## Calculated defect formation energy and maximum shift of a host atom for point defects in crystals that contain molybdenum

For 9 point defects in crystals that contain molybdenum we have calculated the defect formation energy and maximum shift of a host atom with PBE, using VASP 6.6.1, and the results are collected in the following table.

```
crystal    crystal structure                                                                      defect  defect formation energy (eV)  max. shift of a host atom (Å)
TiMoBi2O8                 C2                                  Bi vacancy (site 2 of 2), cell of 23 atoms                         6.240                           0.67
WMoO6                   P4mm  Mo interstitial, −1.5% biaxial strain in the (001) plane, cell of 33 atoms                         1.966                           0.53
NbWMoSi6                Imm2                                            N interstitial, cell of 28 atoms                         2.140                           0.24
WMoAsP3                   Cm                                                As vacancy, cell of 35 atoms                         1.352                           0.20
NbMoN2                 P-6m2                                                Mo vacancy, cell of 35 atoms                        -1.720                           0.11
W3MoSi8                 Cmmm                                   W vacancy (site 2 of 2), cell of 35 atoms                         3.042                           0.08
Al10WMo                 P312                            W-on-Al antisite (site 5 of 5), cell of 36 atoms                         1.079                           0.06
TaMoN2              P6_3/mmc                                         Ta-on-Mo antisite, cell of 32 atoms                        -1.220                           0.02
W2Mo                   P-3m1                                          Mo-on-W antisite, cell of 27 atoms                        -0.017                           0.00
```

- The defect formation energy is highest for the Bi vacancy in TiMoBi2O8, where it reaches 6.240 eV, and lowest for the Mo vacancy in NbMoN2, where it comes to -1.720 eV.
- On the whole, crystals with a higher defect formation energy also tend to have a larger maximum shift of a host atom, although the trend is not without exceptions.
- The tendency does not hold for the W vacancy in W3MoSi8 and the Mo interstitial in WMoO6. With a higher defect formation energy (3.042 eV against 1.966 eV), the W vacancy in W3MoSi8 still has a smaller maximum shift of a host atom (0.08 Å against 0.53 Å).

The energies listed are those of neutral defects, where atoms are exchanged with the pure elements.